Electron affinity, minimum direct gap, surface energy and ionisation energy of films with (110) faces from calculation

In the following table you will find 9 films with (110) faces together with their electron affinity, minimum direct gap, surface energy and ionisation energy. All of these numbers were calculated with LDA in the unnamed plane-wave code.

| crystal | crystal structure | film | electron affinity (eV) | minimum direct gap (eV) | surface energy (J/m²) | ionisation energy (eV) |
|---|---|---|---|---|---|---|
| Li2SiO3(110) | Cmc2_1 | 13.7 Å | 2.63 | 4.703 | 1.821 | 7.108 |
| MgV2O6(110) | C2/m | 6.4 Å | 5.10 | 2.683 | 0.745 | 7.746 |
| SiO2(110) | rutile | 8.9 Å | 4.34 | 3.647 | 1.727 | 7.982 |
| PbTe(110) | rock salt | 18.1 Å | 4.31 | 0.651 | 0.440 | 4.873 |
| AlAgTe2(110) | I-42d | 13.2 Å | 4.12 | 1.548 | 0.409 | 5.511 |
| BN(110) | zinc blende | 15.3 Å | 4.50 | 2.927 | 3.476 | 6.937 |
| GaSb(110) | zinc blende | 17.1 Å | 4.25 | 0.547 | 0.649 | 4.629 |
| TiO2(110) | rutile | 6.4 Å | 5.39 | 2.406 | 0.638 | 7.794 |
| CaF2(110) | fluorite | 20.7 Å | 1.06 | 5.960 | 0.810 | 7.024 |

A larger minimum direct gap usually goes with a higher surface energy here. Compare CaF2(110) with BN(110). Although CaF2(110) has the larger minimum direct gap, 5.960 eV against 2.927 eV, its surface energy of 0.810 J/m² is lower than that of BN(110), 3.476 J/m².